We have now calculated the effective electron mass and elastic constant C12 for 7 crystals that contain potassium, using r2SCAN in VASP 6.6.1, and the results are collected in the table.

| crystal | electron mass (mₑ) | C12 (GPa) |
|---|---|---|
| KLaZr2O6 (P4/mmm) | 0.6 | 72.41 |
| KNiF3 (cubic perovskite) | 2.3 | 57.61 |
| KNbS3 (R3m) | 0.4 | 37.55 |
| K2PtC2 (P-3m1) | 0.3 | 19.86 |
| KMg4As2P (P4/mmm) | 0.4 | 13.43 |
| K3TeF (Pm-3m) | 0.3 | 11.15 |
| K4CdP2 (R-3m) | 0.3 | 10.84 |

On the whole, the effective electron mass follows the elastic constant C12 upward, although some crystals may not fit the trend. Compare KLaZr2O6 with KNiF3. The elastic constant C12 is higher for KLaZr2O6 (72.41 GPa against 57.61 GPa), but the effective electron mass of KLaZr2O6 is smaller (0.6 mₑ against 2.3 mₑ). The elastic constant C12 is highest for KLaZr2O6 and lowest for K4CdP2, with values of 72.41 GPa and 10.84 GPa.